This table holds calculated band gaps for 16 crystals of space group C2 that contain sulfur, obtained with HSE06@PBE in GPAW 26.7.0. All structures had first been relaxed with PBEsol. The mean atomic mass came from the formula, not from the calculations. These calculations did not show whether all of these crystals can be made, and some exist only on paper.

| crystal | band gap (eV) | mean atomic mass (u) |
|---|---|---|
| MgGa2Se2S2 | 3.238 | 55 |
| Zn5Se2S3 | 2.924 | 58 |
| Al2Ag2SeS3 | 2.858 | 56 |
| ZnGa2Se2S2 | 2.771 | 61 |
| SiSnS4 | 2.676 | 46 |
| TaNbAl2S8 | 2.656 | 49 |
| SiSnSe2S2 | 2.562 | 61 |
| Zn5Te2S3 | 2.536 | 68 |
| Zr2Se3S | 2.403 | 75 |
| MgHgSnSe2S2 | 2.137 | 81 |
| Zn6Te4SeS | 1.995 | 84 |
| Zn2Cd4TeS5 | 1.923 | 72 |
| ZrSnSe2S2 | 1.888 | 72 |
| Ag6HS2Cl | 1.863 | 75 |
| Al2In2Se3S3 | 1.618 | 62 |
| Zn2Cd4Te3S3 | 1.421 | 88 |

Crystals with a larger band gap mostly had a lower mean atomic mass. This did not hold for MgHgSnSe2S2 and Al2In2Se3S3. MgHgSnSe2S2 had a larger band gap (2.137 eV, against 1.618 eV for Al2In2Se3S3), and yet its mean atomic mass was higher: 81 u against 62 u. The mean band gap was 1.969 eV for the 4 crystals that contain tellurium, against 2.466 eV for the rest.